A table of surface energy and mean nearest-neighbour distance for films with (11-20) faces that contain ruthenium

Here we look at 10 films with (11-20) faces that contain ruthenium. Their surface energy and mean nearest-neighbour distance were calculated with PBEsol, using Quantum ESPRESSO 7.5, and are given in the table.

```
crystal           crystal structure   film  surface energy (J/m²)  mean nearest-neighbour distance (Å)
AgRu(11-20)                    R-3m  5.4 Å                    1.9                                2.584
RuMo(11-20)                 WC type  9.6 Å                    3.0                                2.583
ZrRuN2(11-20)                  R-3m  4.9 Å                    3.2                                2.115
PtRu(11-20)                 WC type  5.5 Å                    2.8                                2.560
RhRu(11-20)                    R-3m  4.0 Å                    3.0                                2.494
NiRu2(11-20)                  P-3m1  3.9 Å                    2.9                                2.419
NiCuRu2(11-20)                 R-3m  6.5 Å                    2.7                                2.468
LaRu3SiSb(11-20)              P-6m2  5.7 Å                    1.6                                2.553
IrRu(11-20)                    R-3m  4.0 Å                    3.3                                2.510
Al4NiRu(11-20)                 R-3m  6.1 Å                    1.6                                2.428
```

Comparing the surface energy with the mean nearest-neighbour distance does not show a clear pattern for these crystals.